Here we turn to 7 crystals that contain nitrogen. Their formation energy and density of states near the Fermi level, as calculated with r2SCAN in GPAW, are listed in the table that follows. The mean atomic mass listed in the table follows from the formula of each crystal and does not depend on the calculations.

| crystal | structure | formation energy (eV/atom) | DOS within 0.2 eV of the Fermi level (states/eV per atom) | mean atomic mass (u) |
|---|---|---|---|---|
| Ta3WN4 | Imm2 | −1.0384 | 0.28 | 98 |
| HfWN | P31m | −0.8340 | 0.28 | 125 |
| WMoN2 | P6_3/mmc | −0.4509 | 0.32 | 77 |
| ZrWN | Cm | −0.8404 | 0.32 | 96 |
| Ti4CN3 | Cmmm | −1.7265 | 0.36 | 31 |
| HfNb2N3 | P-3m1 | −1.3795 | 0.42 | 68 |
| Ru2N | rutile | 0.3961 | 0.86 | 72 |

In most cases, a crystal with a higher density of states near the Fermi level has a lower mean atomic mass, though this should be read as a tendency rather than a strict rule. The tendency does not hold for Ru2N and Ti4CN3. With a higher density of states near the Fermi level (0.86 states/eV per atom against 0.36 states/eV per atom), Ru2N still has a higher mean atomic mass (72 u against 31 u).